The table lists the density and volume per atom of 10 crystals that contain gold, as calculated at the PBEsol level with SIESTA.

| crystal | structure | density (g/cm³) | volume per atom (Å³) |
|---|---|---|---|
| Sr2Au2SiGe | Pmm2 | 7.66 | 24.219 |
| AuCl | wurtzite | 8.93 | 21.615 |
| Y3Zn2Au | P4/mmm | 7.64 | 21.528 |
| Au4Si3Ge3 | P-6m2 | 9.48 | 19.099 |
| Au7Sn | Fm-3m | 17.42 | 17.844 |
| Ag3Au | I4/mmm | 12.75 | 16.952 |
| Au5Pd | R32 | 17.95 | 16.822 |
| AuW | CsCl type | 19.31 | 16.372 |
| Cu4Ag2AuSn | P3m1 | 10.66 | 15.294 |
| NiAu | R-3m | 14.98 | 14.169 |

Of all entries, Sr2Au2SiGe has the largest volume per atom and NiAu the smallest, with 24.219 Å³ and 14.169 Å³ respectively. Where the density is higher, the volume per atom is mostly smaller. Au7Sn goes against this: its density is higher than that of Cu4Ag2AuSn (17.42 g/cm³ against 10.66 g/cm³), yet its volume per atom is larger (17.844 Å³ against 15.294 Å³). The mean atomic mass of Au7Sn is 187 u, against 98 u for Cu4Ag2AuSn. Because density is the mean atomic mass divided by the volume per atom, this heavier mass makes Au7Sn the denser crystal, even though its volume per atom is the larger. An exception is likewise recorded for Au5Pd relative to NiAu. The higher density belongs to Au5Pd, at 17.95 g/cm³ against 14.98 g/cm³, yet a volume per atom of 16.822 Å³ is obtained for Au5Pd, which is larger than the 14.169 Å³ of NiAu. A larger volume per atom and a higher density are both found for Au5Pd relative to NiAu. The explanation lies in the heavier atoms: a mean atomic mass of 182 u is obtained for Au5Pd, compared with 128 u for NiAu. With density given by mean atomic mass over volume per atom, the mass difference determines the order.